### Density, formation energy and mean nearest-neighbour distance calculated for crystals of space group R3

The density, formation energy and mean nearest-neighbour distance of 8 crystals of space group R3, calculated at the r2SCAN level with VASP, are listed in the table. It is not shown by such calculations that all of these crystals can be produced, and several are known only from theory.

```
crystal,density (g/cm³),formation energy (eV/atom),mean nearest-neighbour distance (Å)
Al2GaInO6,5.68,-2.620,1.92
Mg2GeSnO6,5.37,-2.356,1.95
InCuSi2O6,5.62,-2.190,1.83
MgCdWGeO6,6.54,-1.996,1.95
CsKSnH6O6,3.73,-1.438,1.30
FeRuBi2O6,8.89,-1.277,2.08
Co4Si3Ge,7.48,-0.374,2.31
Ni3PtSi4,8.34,-0.325,2.36
```

With 8.89 g/cm³, the density of FeRuBi2O6 is the highest in the set. The lowest density, 3.73 g/cm³, is calculated for CsKSnH6O6. A broad positive correlation between density and mean nearest-neighbour distance is observed, with a higher density mostly going together with a larger mean nearest-neighbour distance. This tendency is not followed by Al2GaInO6 and Mg2GeSnO6. Although the density of Al2GaInO6 is higher (5.68 g/cm³ against 5.37 g/cm³), its mean nearest-neighbour distance of 1.92 Å is smaller than the 1.95 Å of Mg2GeSnO6.